How crystals that contain arsenic compare in volume per atom, elastic constant C44 and Debye temperature

Here we compare 12 crystals that contain arsenic by their volume per atom, elastic constant C44 and Debye temperature. Every value comes from a PET-MAD-S 1.6 calculation in UPET.

```
crystal     structure  volume per atom (Å³)  C44 (GPa)  elastic Debye temperature (K)
BaAs            P-6m2                 36.03       17.2                          193.5
BaHfBiAs          R3m                 30.03       50.3                          227.0
Al4Sb3As          R3m                 27.85       27.0                          295.4
In5AsP4           R3m                 26.25       24.9                          269.1
Al3In2AsP4        R3m                 23.02       32.9                          371.6
AlAs         wurtzite                 22.95       31.8                          382.3
Al7As6P           R3m                 22.56       35.6                          397.4
Al2AsP           P3m1                 21.73       35.9                          449.5
AlGaInAs3        I4mm                 21.62       32.5                          308.9
NaScAg2As2      P-62m                 19.77       28.0                          274.0
AlAs        rock salt                 18.32       42.7                          415.1
HfTiAsC          P3m1                 14.56       77.1                          411.9
```

No crystal here has a Debye temperature above that of Al2AsP, 449.5 K, and none falls below that of BaAs, 193.5 K. Crystals with a higher Debye temperature mostly have a smaller volume per atom. The trend does not hold for AlAs (wurtzite) and NaScAg2As2. The Debye temperature of AlAs (wurtzite) (382.3 K) exceeds that of NaScAg2As2 (274.0 K), while the volume per atom of AlAs (wurtzite) (22.95 Å³) is larger than the 19.77 Å³ of NaScAg2As2. Split the table in two: 7 crystals contain aluminium and average a Debye temperature of 374.3 K, and the remaining ones average 275.1 K.